## The lattice parameter b, volume per atom and lattice parameter c of crystals of space group P2/c

For 7 crystals of space group P2/c we compute the lattice parameter b, volume per atom and lattice parameter c with PBEsol, using CP2K 2026.2, and collect the results in the table below.

| crystal | b (Å) | volume per atom (Å³) | c (Å) |
|---|---|---|---|
| NbInO4 | 5.82 | 12.21 | 5.16 |
| SiGe | 7.13 | 17.19 | 3.78 |
| LuNbO4 | 5.33 | 11.67 | 5.23 |
| ZnMoO4 | 5.75 | 10.94 | 4.88 |
| TaAlO4 | 5.46 | 10.06 | 4.89 |
| ScNbO4 | 5.67 | 11.55 | 5.08 |
| GeSn | 7.98 | 23.95 | 4.18 |

On the whole, the volume per atom grows with the lattice parameter b, although the trend admits exceptions. Compare ZnMoO4 with LuNbO4. The lattice parameter b of ZnMoO4 is larger (5.75 Å against 5.33 Å), while its volume per atom is smaller (10.94 Å³ against 11.67 Å³). GeSn shows the largest volume per atom in the table (23.95 Å³), while TaAlO4 shows the smallest (10.06 Å³).